### A table of band gap, effective electron mass and effective hole mass for crystals of space group P3m1

We calculated the band gap, effective electron mass and effective hole mass of 13 crystals of space group P3m1 with GLLB-SC, using GPAW, and collected the results in the table. The structures used here come from an earlier relaxation with PBEsol, a different method. The mean atomic mass column needs no calculation of the crystal. The formula fixes it.

| crystal | band gap (eV) | mean atomic mass (u) | electron mass (mₑ) | hole mass (mₑ) |
|---|---|---|---|---|
| Si5SnC6 | 1.638 | 28 | 0.44 | 0.626 |
| Be5CdSe6 | 2.612 | 53 | 0.42 | 0.588 |
| MgZnHgS3 | 2.124 | 64 | 0.19 | 0.458 |
| MgCd3TeSe3 | 1.597 | 91 | 0.13 | 0.440 |
| MgHg2PbS4 | 1.403 | 95 | 0.20 | 0.389 |
| Cd4Pb2Te3Se3 | 1.231 | 124 | 0.29 | 0.384 |
| Mg3SbP | 1.800 | 45 | 0.33 | 0.333 |
| ZnCdSe2 | 1.610 | 84 | 0.11 | 0.301 |
| ZnCdHg2S4 | 1.185 | 88 | 0.11 | 0.291 |
| AlGa2P3 | 2.644 | 43 | 0.39 | 0.283 |
| Zn2TeSe | 1.120 | 84 | 0.12 | 0.261 |
| ZnCd3Te4 | 1.439 | 114 | 0.10 | 0.240 |
| Al2GaAs3 | 1.875 | 58 | 0.10 | 0.211 |

In most cases a crystal with a larger effective hole mass than another also has a larger effective electron mass. One pair that goes against it is MgCd3TeSe3 (effective hole mass 0.440 mₑ, effective electron mass 0.13 mₑ) and AlGa2P3 (effective hole mass 0.283 mₑ, effective electron mass 0.39 mₑ). MgCd3TeSe3 has the larger effective hole mass, yet its effective electron mass is smaller. Among these crystals, Al2GaAs3 has the smallest effective hole mass (0.211 mₑ) and Si5SnC6 the largest (0.626 mₑ).